This entry covers 16 crystals of space group P-4m2 that contain selenium. Their band gaps come from LDA calculations run in GPAW. The crystal structures were relaxed with PBEsol before these calculations. The mean atomic mass needs no calculation, since the formula alone fixes it.

| crystal | mean atomic mass (u) | band gap (eV) |
|---|---|---|
| ZrHf2NbSe8 | 97.7 | 0.000 |
| CuAsSe2 | 74.1 | 0.000 |
| NbBiSe4 | 103.0 | 0.000 |
| Hg4Te3Se | 158.0 | 0.000 |
| YNbSe4 | 82.9 | 0.000 |
| YTaSe4 | 97.6 | 0.000 |
| Cd4Te3Se | 113.9 | 0.410 |
| Cd4Se3S | 89.8 | 0.454 |
| Cd2SeS | 84.0 | 0.569 |
| Zn2TeSe | 84.3 | 0.805 |
| Zn4Te3Se | 90.4 | 1.007 |
| Zn4Se3S | 66.3 | 1.306 |
| Zn2SeS | 60.4 | 1.478 |
| ZnBeSe2 | 58.1 | 2.273 |
| Be2TeSe | 56.1 | 3.264 |
| Be2SeS | 32.3 | 3.478 |

In the series Zn4Te3Se 1.007 eV, Cd4Te3Se 0.410 eV, Hg4Te3Se 0.000 eV, only one element changes, moving down its group, and the band gap goes down at every step. Crystals with a larger band gap mostly have a lower mean atomic mass. Zn4Te3Se and CuAsSe2 go against this: Zn4Te3Se has a band gap of 1.007 eV and CuAsSe2 one of 0.000 eV, but the mean atomic mass is 90.4 u for Zn4Te3Se and 74.1 u for CuAsSe2, so that of Zn4Te3Se is higher. Splitting the table helps here: 3 crystals contain beryllium, with a mean band gap of 3.005 eV, against 0.464 eV for the others.